Crystals of space group P-3m1 compared by mean nearest-neighbour distance, net spin moment per atom and degree of spin polarisation near the Fermi level

The table below lists the mean nearest-neighbour distance, net spin moment per atom and degree of spin polarisation near the Fermi level of 14 crystals of space group P-3m1, calculated with r2SCAN in VASP 6.6.1.

```
crystal     mean nearest-neighbour distance (Å)  net moment per atom (μB)  degree of spin polarisation (%)
MnCdTe2                                   2.967                       1.3                             91.6
Rb2ZnCoCl6                                2.652                       0.3                            100.0
NiPd                                      2.498                       0.5                             77.5
FeNi2Pt                                   2.498                       1.2                             70.8
Co5Pd                                     2.478                       1.6                             65.2
FeCoNi2                                   2.476                       1.5                             70.5
Fe3Co2Ni                                  2.448                       2.2                             75.6
AlCo2                                     2.434                       0.9                             38.4
Nd2O3                                     2.371                       1.2                            100.0
HfCrN2                                    2.175                       0.6                             30.2
Nb2CrCN2                                  2.142                       0.5                              4.4
K2IrF6                                    2.136                       0.1                             99.9
Ti2CrN3                                   2.094                       0.4                              3.9
LaTiAl2O6                                 1.925                       0.1                            100.0
```

Close in mean nearest-neighbour distance (2.142 Å vs. 2.136 Å), Nb2CrCN2 and K2IrF6 still differ clearly in degree of spin polarisation near the Fermi level: 4.4 % against 99.9 %. No clear relation between mean nearest-neighbour distance and degree of spin polarisation near the Fermi level shows up in this table. The 3 crystals that contain chromium have a mean degree of spin polarisation near the Fermi level of 12.8 %. The others average 80.9 %.